Calculated values of volume per atom and net spin moment per atom for crystals that contain manganese

Calculations with PBE+U in SIESTA 5.4.2 yield the volume per atom and net spin moment per atom for 13 crystals that contain manganese. These values make up the table.

```
crystal                    volume per atom (Å³)  net moment per atom (μB)
MnSO4 (Cmcm)                              12.31                     0.833
CsRbMnHgF6 (P4_2/mmc)                     18.03                     0.500
MnFeS2O8 (Amm2)                           12.03                     0.750
MnF2 (rutile)                             13.45                     0.000
MnNiO3 (R-3)                               9.88                     0.200
VMn2PO7 (Cm)                              12.63                     0.909
CsKMnF6 (F-43m)                           18.58                     0.333
CsMnF3 (cubic perovskite)                 16.69                     1.000
MnFeS2O8 (C2/m)                           12.02                     0.750
CsRbMnF6 (F-43m)                          19.29                     0.333
CsNaMnF6 (F-43m)                          17.74                     0.333
LiMnF4 (I4_1/amd)                         11.81                     0.667
K2MnF4 (I4/mmm)                           16.99                     0.000
```

- Within this set, knowing the volume per atom of a crystal says little about its net spin moment per atom.
- A mean net spin moment per atom of 0.778 μB holds for the 3 crystals that contain sulfur. The rest have a mean of 0.427 μB.
- With a volume per atom of 16.69 Å³, CsMnF3 is close to K2MnF4 at 16.99 Å³. Its net spin moment per atom of 1.000 μB, however, lies well apart from the 0.000 μB of K2MnF4.